# Calculated formation energy and density of states near the Fermi level for crystals that contain oxygen

We look at 20 crystals that contain oxygen in this table. The formation energy and density of states near the Fermi level were calculated with r2SCAN, using the unnamed code.

<table>
<tr><th>crystal</th><th>structure</th><th>formation energy (eV/atom)</th><th>DOS within 0.2 eV of the Fermi level (states/eV per atom)</th></tr>
<tr><td>BeCu3O4</td><td>P-43m</td><td>-1.10</td><td>0.65</td></tr>
<tr><td>TiWO4</td><td>Cmmm</td><td>-2.62</td><td>0.59</td></tr>
<tr><td>IrO2</td><td>I4_1/amd</td><td>-0.63</td><td>0.59</td></tr>
<tr><td>TiCuO2</td><td>R3m</td><td>-1.89</td><td>0.49</td></tr>
<tr><td>Y3MgO</td><td>Pm-3m</td><td>-1.33</td><td>0.45</td></tr>
<tr><td>KSrTi2O6</td><td>P4/mmm</td><td>-2.96</td><td>0.45</td></tr>
<tr><td>LiTiO2</td><td>R3m</td><td>-2.76</td><td>0.40</td></tr>
<tr><td>SrTa2SnO6</td><td>P4/mmm</td><td>-2.59</td><td>0.39</td></tr>
<tr><td>NbWO5</td><td>I4mm</td><td>-2.36</td><td>0.27</td></tr>
<tr><td>BaSrNb2O6</td><td>Fm-3m</td><td>-3.10</td><td>0.25</td></tr>
<tr><td>Sr2Fe2Se2OF2</td><td>I4/mmm</td><td>-2.32</td><td>0.24</td></tr>
<tr><td>IrWO4</td><td>Cmmm</td><td>-1.53</td><td>0.23</td></tr>
<tr><td>Sr2ZrTaO6</td><td>I4/m</td><td>-3.35</td><td>0.22</td></tr>
<tr><td>RbWO3</td><td>cubic perovskite</td><td>-2.22</td><td>0.21</td></tr>
<tr><td>Ba2Fe2Se2Br2O</td><td>I4/mmm</td><td>-1.52</td><td>0.18</td></tr>
<tr><td>KYCuO3</td><td>Imm2</td><td>-2.07</td><td>0.15</td></tr>
<tr><td>ZnAl2SiO6</td><td>P4/mmm</td><td>-1.37</td><td>0.11</td></tr>
<tr><td>Ba2TaSbO6</td><td>P4/mmm</td><td>-2.65</td><td>0.11</td></tr>
<tr><td>Sr2NbPbO6</td><td>P4/mmm</td><td>-2.49</td><td>0.08</td></tr>
<tr><td>ZnSnO2</td><td>P-4m2</td><td>-1.13</td><td>0.06</td></tr>
</table>

BeCu3O4 has the highest density of states near the Fermi level in the table, at 0.65 states/eV per atom. ZnSnO2 has the lowest density of states near the Fermi level, at 0.06 states/eV per atom. Sort the crystals by the density of states near the Fermi level, and the formation energy shows no clear pattern. The 4 crystals that contain titanium have a mean density of states near the Fermi level of 0.48 states/eV per atom. For the others the mean is 0.26 states/eV per atom.